Computed bulk modulus, Young's modulus, formation energy and static permittivity across crystals that contain potassium

For this exercise we computed the bulk modulus, Young's modulus, formation energy and static permittivity of 8 crystals that contain potassium with PBEsol, using VASP, and collected the results in the following table.

| crystal | structure | bulk modulus (GPa) | Young's modulus (GPa) | formation energy (eV/atom) | static relative permittivity |
|---|---|---|---|---|---|
| KN3 | R-3m | 18.2 | 13 | −0.24 | 4.46 |
| CsKGeF6 | P3m1 | 14.7 | 22 | −2.78 | 6.99 |
| K4TiSe4 | P-43m | 17.8 | 23 | −1.16 | 7.89 |
| K3CdH5 | I4/mcm | 17.2 | 29 | −0.19 | 9.03 |
| Rb2KNaS6 | Cm | 19.3 | 24 | −0.79 | 9.74 |
| CsKS | P4/nmm | 18.1 | 20 | −1.07 | 11.01 |
| KLiTa2O6 | R3 | 54.6 | 69 | −2.72 | 12.77 |
| KNbS3 | R3m | 56.2 | 51 | −1.00 | 37.85 |

The Young's modulus is highest for KLiTa2O6, at 69 GPa, and lowest for KN3, at 13 GPa. On the whole, the static permittivity rises along with the Young's modulus: where the Young's modulus is higher, the static permittivity is usually higher too. Not every pair follows the trend. Compare K4TiSe4 and CsKS: the Young's modulus is 23 GPa for K4TiSe4 and 20 GPa for CsKS, while the static permittivity is 7.89 and 11.01, so here the static permittivity is lower for the crystal whose Young's modulus is higher.